### Change in volume per atom and distance to the site's neighbours of point defects in crystals that contain selenium

For 10 point defects in crystals that contain selenium, the change in volume per atom and distance to the site's neighbours were calculated with r2SCAN+D3(BJ) in VASP and are given in the table.

| crystal | crystal structure | defect | change in volume (%) | mean distance to neighbours (Å) |
|---|---|---|---|---|
| W4TeSe7 | Pm | 25% Bi | 10.358 | 2.938 |
| SnSeS | P2_1/m | I-doped, cell of 24 atoms | 3.734 | 3.044 |
| Ga3InSe3S | P3m1 | Sn-doped, cell of 32 atoms | 2.200 | 2.663 |
| MoTeSe | P-6m2 | Bi-doped, cell of 24 atoms | 0.014 | 2.868 |
| SbSeI | Pnma | 12.5% Te | −0.395 | 3.001 |
| Mo4Se5S3 | P3m1 | V-doped, cell of 36 atoms | −0.635 | 2.416 |
| Ga2TeSe | P-6m2 | Cl-doped, cell of 32 atoms | −0.717 | 2.569 |
| In6Te3Se2S | P3m1 | 5.56% Cd | −0.724 | 2.785 |
| Ga2SeS | R3m | Cl-doped, cell of 28 atoms | −0.953 | 2.516 |
| ZrHfTi2Se8 | P3m1 | 12.5% P | −2.307 | 2.473 |

The largest distance to the site's neighbours in the table belongs to I-doped SnSeS, at 3.044 Å, and the smallest to V-doped Mo4Se5S3, at 2.416 Å. Most crystals with a larger distance to the site's neighbours also show a larger change in volume per atom. SbSeI with 12.5% Te has a larger distance to the site's neighbours than Sn-doped Ga3InSe3S, 3.001 Å against 2.663 Å. Its change in volume per atom is nevertheless smaller, −0.395 % against 2.200 %. The tendency likewise fails for In6Te3Se2S with 5.56% Cd and V-doped Mo4Se5S3. With 2.785 Å, In6Te3Se2S with 5.56% Cd exceeds V-doped Mo4Se5S3 (2.416 Å) in distance to the site's neighbours, yet the change in volume per atom of In6Te3Se2S with 5.56% Cd (−0.724 %) is smaller than that of V-doped Mo4Se5S3 (−0.635 %). The mean distance to the site's neighbours is 2.583 Å for the 3 crystals that contain gallium and 2.789 Å for the others.